We calculated the minimum direct gaps of 17 crystals that contain zinc. The method was r2SCAN+D3(BJ), and the program was GPAW 26.7.0. The crystal structures were relaxed beforehand with r2SCAN. The mean atomic mass is not a calculated result. It follows directly from the chemical formula.

| crystal | mean atomic mass (u) | minimum direct gap (eV) |
|---|---|---|
| ZnInAsTe (R3m) | 95.7 | 0.6 |
| ZnSe (zinc blende) | 72.2 | 1.9 |
| MgZn2SeS2 (P3m1) | 49.7 | 2.3 |
| Zn2CdSeS2 (P3m1) | 64.4 | 1.7 |
| CsZnAs3O6 (R3) | 47.2 | 3.5 |
| Li6ZnS4 (P6_3mc) | 21.4 | 3.5 |
| ZnTe (wurtzite) | 96.5 | 1.8 |
| Mg3ZnSe4 (P-43m) | 56.8 | 2.8 |
| ZnSe (wurtzite) | 72.2 | 1.9 |
| Na6ZnS4 (P6_3mc) | 30.1 | 2.8 |
| ZnCdHgSe3 (P3m1) | 102.5 | 0.4 |
| Mg3ZnO4 (P-43m) | 25.3 | 3.4 |
| K6ZnS4 (P6_3mc) | 38.9 | 2.4 |
| Zn3SeS2 (P6_3mc) | 56.5 | 2.2 |
| ZnAlAsS (R3m) | 49.8 | 1.8 |
| Zn2Al3InO8 (R-3m) | 32.5 | 3.6 |
| Zn3HgS4 (Pm) | 65.6 | 1.6 |

Of all crystals listed, Zn2Al3InO8 has the largest minimum direct gap (3.6 eV). ZnCdHgSe3 has the smallest minimum direct gap (0.4 eV). In this table, the minimum direct gap mostly falls as the mean atomic mass rises. A few crystals may depart from this. Compare CsZnAs3O6 with Na6ZnS4. The mean atomic mass is 47.2 u for CsZnAs3O6 and 30.1 u for Na6ZnS4. The minimum direct gap, however, is 3.5 eV for CsZnAs3O6 and 2.8 eV for Na6ZnS4, so that of CsZnAs3O6 is larger. The tendency also fails for ZnSe (zinc blende) compared with Zn2CdSeS2. The mean atomic mass is 72.2 u for ZnSe (zinc blende) and 64.4 u for Zn2CdSeS2, so ZnSe (zinc blende) has the higher mean atomic mass. The minimum direct gap is 1.9 eV for ZnSe (zinc blende) and 1.7 eV for Zn2CdSeS2, so that of ZnSe (zinc blende) is larger. In the series Li6ZnS4 3.5 eV, Na6ZnS4 2.8 eV, K6ZnS4 2.4 eV, one element moves down its group. The minimum direct gap falls at each step. Of the crystals listed, 3 contain oxygen. These have a mean minimum direct gap of 3.5 eV, compared with 2.0 eV for the remainder. The calculations do not establish that each crystal can be made. Some of the crystals exist only on paper.